Lattice parameter a, formation energy and band gap of crystals of space group P-6 that contain nitrogen

This table holds lattice parameter a, formation energy and band gap for 6 crystals of space group P-6 that contain nitrogen. The values come from rev-vdW-DF2 calculations in VASP 6.6.1.

```
crystal     a (Å)  formation energy (eV/atom)  band gap (eV)
AlIn2B3N6  5.1039                      −0.493            2.0
GaIn2B3N6  5.1279                      −0.318            1.8
ZrCrN2     5.1302                      −1.033            0.0
ZrMoN2     5.2665                      −1.209            0.0
ZrWN2      5.2687                      −1.171            0.0
Ga3In2BN6  5.5622                      −0.032            0.9
```

The formation energy tends to be higher where the band gap is larger. Compare AlIn2B3N6 and Ga3In2BN6: the band gap is 2.0 eV against 0.9 eV, the formation energy −0.493 eV/atom against −0.032 eV/atom, so AlIn2B3N6 combines a larger band gap with a formation energy that is lower.